The table below lists the minimum direct gap and effective electron mass of 13 crystals of four elements. I calculate all values with r2SCAN+D3(BJ)-ATM in the unnamed plane-wave code.

```
crystal      structure  minimum direct gap (eV)  electron mass (mₑ)
KNaNb2O6           R3m                     2.73               0.742
HfSi2GeO8           Pm                     2.54               0.662
Li2TaNbO6          R-3                     3.47               0.658
LiTaTeO6          Imma                     3.74               0.649
SrCaTi2O6         Cmmm                     2.60               0.609
WMoSeS3           P3m1                     1.65               0.593
LaLuAl2O6       P4/mmm                     4.23               0.521
SrAlGaSe4       P4/nbm                     2.62               0.327
GaInAg2O4         C2/m                     1.30               0.321
Mg2Zn2CdO5        Imm2                     1.34               0.278
Mg2Zn2CdSe5       Imm2                     2.04               0.164
Ga2In2Se3S        P3m1                     1.13               0.146
Ga2Tl2Se3S        P3m1                     0.46               0.091
```

As a rule, though not a strict one, a crystal with a larger minimum direct gap also has a larger effective electron mass. LaLuAl2O6 and HfSi2GeO8 go against this: LaLuAl2O6 has the larger minimum direct gap (4.23 eV against 2.54 eV), yet its effective electron mass is smaller, 0.521 mₑ against 0.662 mₑ.